**Calculated elastic constant C33, elastic constant C44 and formation energy for crystals that contain silicon**

For 8 crystals that contain silicon, we calculated the elastic constant C33, elastic constant C44 and formation energy with rVV10 in the unnamed plane-wave code, and the results are listed in the table.

```
crystal             C33 (GPa)  C44 (GPa)  formation energy (eV/atom)
ScSiS3 (P-31m)           37.9       6.70                      -1.346
ScSiSe3 (R-3)            37.6       9.10                      -1.021
ScSiTe3 (P-31m)          33.5      10.34                      -0.643
BaAlSiH (P3m1)           67.0      39.34                      -0.489
SrAlSiH (P3m1)           64.9      38.47                      -0.470
CaAlSiH (P3m1)           62.3      34.36                      -0.418
ZnAl2SiAs4 (I-42m)      100.7      52.11                      -0.332
ZnGa2SiAs4 (I-42m)       97.0      51.47                      -0.248
```

If we sort the table by formation energy, ZnGa2SiAs4 comes out on top with -0.248 eV/atom and ScSiS3 at the bottom with -1.346 eV/atom. You will see that elastic constant C44 and formation energy tend to rise together: where the elastic constant C44 is higher, the formation energy is mostly higher as well. The tendency does not hold everywhere. Take BaAlSiH and CaAlSiH: BaAlSiH has the higher elastic constant C44, 39.34 GPa against 34.36 GPa, but its formation energy of -0.489 eV/atom is lower than the -0.418 eV/atom of CaAlSiH. The series CaAlSiH -0.418 eV/atom, SrAlSiH -0.470 eV/atom, BaAlSiH -0.489 eV/atom swaps one element for its heavier neighbour in the same group, and the formation energy falls throughout.